# Table of distance to the site's neighbours and gap between filled and empty levels for point defects in crystals that contain oxygen

The distance to the site's neighbours and gap between filled and empty levels in this table belong to 12 point defects in crystals that contain oxygen and result from calculations with PBEsol in the unnamed code.

```
crystal  crystal structure                      defect  mean distance to neighbours (Å)  gap between filled and empty levels (eV)
CaV2O5                Pmmn  Fe-doped, cell of 32 atoms                           1.7655                                     0.000
WO3                 P6/mmm  Cu-doped, cell of 24 atoms                           1.9136                                     0.000
W3MoO12                 P4  Ta-doped, cell of 32 atoms                           1.9228                                     0.000
TiSiO4                  P2   F-doped, cell of 36 atoms                           1.9282                                     0.119
LaAlO3                R-3c                    12.5% Ni                           1.9299                                     0.000
BaNiO3              P6_3mc  Ag-doped, cell of 30 atoms                           2.0778                                     0.000
CdSnO3                Pnma                      25% Bi                           2.2013                                     0.000
SnO2                rutile                    12.5% Na                           2.2368                                     0.000
Cu2O                 Pn-3m  In-doped, cell of 48 atoms                           2.3180                                     0.604
Tl2O                     –              6.25% N, sheet                           2.5109                                     0.190
Li2O                  Pnma                       25% P                           2.5746                                     0.000
RbCOF3              P2_1/c                    12.5% Ca                           3.0277                                     0.000
```

If you sort by distance to the site's neighbours, the gaps between filled and empty levels come out with no clear pattern. The distance to the site's neighbours ranges from 1.7655 Å for Fe-doped CaV2O5 up to 3.0277 Å for RbCOF3 with 12.5% Ca.